### Calculation record: volume per atom and degree of spin polarisation near the Fermi level of crystals that contain chromium

This table contains 13 crystals that contain chromium. For each, the volume per atom and degree of spin polarisation near the Fermi level were calculated with LDA in SIESTA.

| crystal | volume per atom (Å³) | degree of spin polarisation (%) |
|---|---|---|
| CrCdTe2 (R3m) | 30.7 | 100 |
| CrGeTe2 (Pnnm) | 24.1 | 93 |
| CrSb2 (Pnnm) | 21.1 | 93 |
| MgCrPCl (R3m) | 18.2 | 62 |
| Cr2TeSe (P4mm) | 19.2 | 50 |
| Cr2SbTe2 (P6_3/mmc) | 22.5 | 45 |
| CrIr3 (Cu3Au type) | 13.2 | 37 |
| MgCrO2 (R-3m) | 8.8 | 32 |
| TiCrN2 (P4/mmm) | 8.7 | 26 |
| CrSb (NiAs type) | 19.0 | 20 |
| CrAs (NiAs type) | 15.0 | 19 |
| MnCr3Se4 (P2/m) | 16.5 | 15 |
| ScCrGa2 (P4/mmm) | 15.1 | 12 |

The degree of spin polarisation near the Fermi level ranges from 12 % for ScCrGa2 to 100 % for CrCdTe2. The volume per atom and the degree of spin polarisation near the Fermi level tend to rise together: where the volume per atom is larger, the degree of spin polarisation near the Fermi level is mostly higher as well. MnCr3Se4 and MgCrO2 depart from this tendency. The volume per atom of MnCr3Se4 is larger (16.5 Å³ against 8.8 Å³), but its degree of spin polarisation near the Fermi level is lower (15 % against 32 %).